## A comparison of maximum atomic spin moment and density of states near the Fermi level among crystals that contain titanium

The table below lists the maximum atomic spin moment and density of states near the Fermi level of 18 crystals that contain titanium, all calculated with SCAN in VASP. The geometries were taken from an earlier relaxation with PBE.

```
crystal            max. spin moment of an atom (μB)  DOS within 0.2 eV of the Fermi level (states/eV per atom)
TiNi4W (F-43m)                                 0.82                                                        0.8
TiNbO4 (R-3m)                                  0.59                                                        0.6
HfTiCoSi2 (I-4m2)                              1.23                                                        0.5
TiIrO3 (R3c)                                   0.67                                                        0.5
TiCo2Ag (P-6m2)                                1.64                                                        0.7
HfTiTaO6 (Imm2)                                0.85                                                        0.5
TiCu4W (F-43m)                                 1.08                                                        0.8
ZrTiCoSi2 (I-4m2)                              1.24                                                        0.6
LaYTi2O6 (Pm)                                  0.81                                                        0.2
LaTiAl2O6 (P-3m1)                              0.91                                                        0.3
TiCr3N4 (Pm-3m)                                2.67                                                        0.2
TiCo4W (F-43m)                                 1.49                                                        0.8
Hf2TiVN4 (P2/m)                                1.98                                                        0.2
TiCoGe2 (P4/mmm)                               0.81                                                        0.4
YScTi2O6 (P3m1)                                0.96                                                        0.4
TiNbO4 (P-4m2)                                 0.53                                                        0.5
TiVO4 (I-4m2)                                  1.06                                                        0.6
Hf2TiCrN4 (P2/m)                               0.51                                                        0.4
```

The two ends of the range in maximum atomic spin moment are marked by TiCr3N4, with 2.67 μB, and by Hf2TiCrN4, with 0.51 μB. The density of states near the Fermi level and the maximum atomic spin moment do not appear to be related in any consistent way for these crystals. Averaged over the 3 crystals that contain nitrogen, the maximum atomic spin moment is 1.72 μB, compared with 0.98 μB for the others.